Lattice parameter a, density of states near the Fermi level and formation energy for a set of crystals of space group P-62m that contain hafnium

This table holds the lattice parameter a, density of states near the Fermi level and formation energy that I calculated for 18 crystals of space group P-62m that contain hafnium. The calculations were done with PBEsol in VASP.

```json
[
  {"crystal": "HfRuP", "a (Å)": 6.3682, "DOS within 0.2 eV of the Fermi level (states/eV per atom)": 0.591, "formation energy (eV/atom)": -1.15},
  {"crystal": "Hf6Ga2Re", "a (Å)": 7.7316, "DOS within 0.2 eV of the Fermi level (states/eV per atom)": 1.011, "formation energy (eV/atom)": -0.32},
  {"crystal": "HfGaCo", "a (Å)": 6.8360, "DOS within 0.2 eV of the Fermi level (states/eV per atom)": 0.694, "formation energy (eV/atom)": -0.61},
  {"crystal": "HfAlNi", "a (Å)": 6.8121, "DOS within 0.2 eV of the Fermi level (states/eV per atom)": 0.423, "formation energy (eV/atom)": -0.66},
  {"crystal": "LiHf5", "a (Å)": 5.3888, "DOS within 0.2 eV of the Fermi level (states/eV per atom)": 1.119, "formation energy (eV/atom)": 0.17},
  {"crystal": "HfRhSi", "a (Å)": 6.4194, "DOS within 0.2 eV of the Fermi level (states/eV per atom)": 0.602, "formation energy (eV/atom)": -1.10},
  {"crystal": "Hf5Ta", "a (Å)": 5.3947, "DOS within 0.2 eV of the Fermi level (states/eV per atom)": 1.181, "formation energy (eV/atom)": 0.09},
  {"crystal": "HfTiSi", "a (Å)": 6.9400, "DOS within 0.2 eV of the Fermi level (states/eV per atom)": 0.525, "formation energy (eV/atom)": -0.81},
  {"crystal": "Hf3S3N2", "a (Å)": 6.7198, "DOS within 0.2 eV of the Fermi level (states/eV per atom)": 0.193, "formation energy (eV/atom)": -0.80},
  {"crystal": "ScHf5", "a (Å)": 5.4903, "DOS within 0.2 eV of the Fermi level (states/eV per atom)": 0.659, "formation energy (eV/atom)": -0.01},
  {"crystal": "Hf6Ga2Mo", "a (Å)": 7.5152, "DOS within 0.2 eV of the Fermi level (states/eV per atom)": 0.836, "formation energy (eV/atom)": -0.25},
  {"crystal": "Hf2P", "a (Å)": 7.0123, "DOS within 0.2 eV of the Fermi level (states/eV per atom)": 0.654, "formation energy (eV/atom)": -1.01},
  {"crystal": "Hf5Cd", "a (Å)": 5.3848, "DOS within 0.2 eV of the Fermi level (states/eV per atom)": 0.779, "formation energy (eV/atom)": 0.02},
  {"crystal": "HfRuB", "a (Å)": 6.4628, "DOS within 0.2 eV of the Fermi level (states/eV per atom)": 0.250, "formation energy (eV/atom)": -0.79},
  {"crystal": "Hf6Ga2W", "a (Å)": 7.4484, "DOS within 0.2 eV of the Fermi level (states/eV per atom)": 0.705, "formation energy (eV/atom)": -0.21},
  {"crystal": "Hf3Bi2S3", "a (Å)": 7.2519, "DOS within 0.2 eV of the Fermi level (states/eV per atom)": 0.241, "formation energy (eV/atom)": -0.85},
  {"crystal": "HfRhSn", "a (Å)": 6.7621, "DOS within 0.2 eV of the Fermi level (states/eV per atom)": 0.539, "formation energy (eV/atom)": -0.59},
  {"crystal": "Hf6Ga2Fe", "a (Å)": 7.6658, "DOS within 0.2 eV of the Fermi level (states/eV per atom)": 1.058, "formation energy (eV/atom)": -0.38}
]
```

Within this set, the formation energy does not follow the lattice parameter a in any recognizable manner. I find the largest lattice parameter a for Hf6Ga2Re (7.7316 Å) and the smallest for Hf5Cd (5.3848 Å).